**Calculated densities of states near the Fermi level of crystals that contain vanadium**

We calculated the densities of states near the Fermi level for 6 crystals that contain vanadium using HSE12s in the unnamed plane-wave code, and the results are gathered in the table. Be aware that the structures were not relaxed with the same method. The relaxation was done earlier with r2SCAN. Unlike the other columns, the mean atomic mass comes from the formula alone and needs no calculation.

```
crystal   structure  mean atomic mass (u)  DOS within 0.2 eV of the Fermi level (states/eV per atom)
V2In         I4/mmm                  72.2                                                      0.453
V3CN2          Immm                  32.1                                                      0.553
V3Pd2        I4/mmm                  73.1                                                      0.630
VGe2         P6_222                  65.4                                                      0.417
VIr3     Cu3Au type                 156.9                                                      0.323
NbVN2          Pmm2                  43.0                                                      0.057
```

The density of states near the Fermi level spans a range from 0.057 states/eV per atom for NbVN2 up to 0.630 states/eV per atom for V3Pd2, which mark the lowest and highest values in the set. If you sort the entries by mean atomic mass, the density of states near the Fermi level does not follow any clear pattern.